## Band gaps of crystals that contain sulfur

This table covers 13 crystals that contain sulfur. The columns give band gaps, calculated with WC using SIESTA 5.4.2. All structures come from an earlier relaxation with PBEsol. The mean atomic mass comes directly from the formula, not from the calculations.

```
crystal	structure	band gap (eV)	mean atomic mass (u)
Zr2HfS6	P-3m1	0.000	61.48
Na5InS4	P2_1/m	2.037	35.80
Ag4S3	R-3m	0.000	75.38
RuS2	Pa-3	0.514	55.06
AlMo4S8	F-43m	0.000	51.33
TiCu4S4	I-42m	1.441	47.81
HfSiS	P4/nmm	0.000	79.55
PbS	rock salt	0.249	119.63
ZnCd3Se3S	Cm	0.757	83.95
ZrHfS4	P2_1/m	0.847	66.33
FeHS2	Cmcm	0.000	30.24
Nb3V3S8	Pm	0.000	49.14
Zn3SeS2	P3m1	1.689	56.54
```

The mean atomic mass and the band gap show no clear relation in this table.